### Calculated lattice parameter a and minimum direct gap of crystals of space group Fd-3m that contain oxygen

This table collects the calculated lattice parameter a and minimum direct gap of 10 crystals of space group Fd-3m that contain oxygen. All values come from PBE calculations carried out in SIESTA.

```
crystal   a (Å)  minimum direct gap (eV)
Sc2Sn2O7  10.27                      2.5
CsAlO2     8.23                      4.2
Co3O4      8.12                      0.2
La2Sn2O7  10.88                      2.4
Lu2Ti2O7  10.09                      2.6
La2Pt2O7  10.62                      1.2
La2Hf2O7  10.84                      4.3
Lu2Zr2O7  10.49                      2.4
Ta2Pb2O7  10.84                      1.7
Nb2Hg2O7  10.55                      1.2
```

Of the crystals listed, La2Sn2O7 has the largest lattice parameter a (10.88 Å) and Co3O4 the smallest lattice parameter a (8.12 Å). Within this set of crystals, the minimum direct gap cannot be read off from the lattice parameter a.